Calculations with PBE in SIESTA 5.4.2 give the degree of spin polarisation near the Fermi level, net spin moment per atom and density of states near the Fermi level for each of the 9 crystals that contain nitrogen in the table.

| crystal | structure | degree of spin polarisation (%) | net moment per atom (μB) | DOS within 0.2 eV of the Fermi level (states/eV per atom) |
|---|---|---|---|---|
| ZnCo3N | Pm-3m | 45.8 | 0.6 | 0.92 |
| Cr4CN3 | Pm-3m | 63.6 | 1.1 | 0.88 |
| Fe3PdN | Pm-3m | 73.1 | 1.7 | 0.79 |
| VMnN2 | R-3m | 10.8 | 0.9 | 0.66 |
| NbCrW3N5 | P3m1 | 33.0 | 0.1 | 0.58 |
| Nb3CrN4 | R-3m | 3.3 | 0.3 | 0.48 |
| TiVCrN3 | P3m1 | 3.3 | 0.4 | 0.46 |
| Ta3CrN4 | R-3m | 5.2 | 0.3 | 0.45 |
| ZrCr3N4 | R-3m | 35.9 | 1.0 | 0.40 |

Crystals with a larger net spin moment per atom tend to have a higher degree of spin polarisation near the Fermi level as well, though not without exception. Compare TiVCrN3 with NbCrW3N5: the net spin moment per atom is larger for TiVCrN3 (0.4 μB) than for NbCrW3N5 (0.1 μB), while the degree of spin polarisation near the Fermi level of TiVCrN3 (3.3 %) is lower than that of NbCrW3N5 (33.0 %). This is an exception to the tendency. Of the crystals in the table, Fe3PdN has the largest net spin moment per atom (1.7 μB) and NbCrW3N5 has the smallest net spin moment per atom (0.1 μB). Among the crystals, 6 contain chromium. Their mean net spin moment per atom is 0.5 μB, while the other crystals have a mean of 1.1 μB.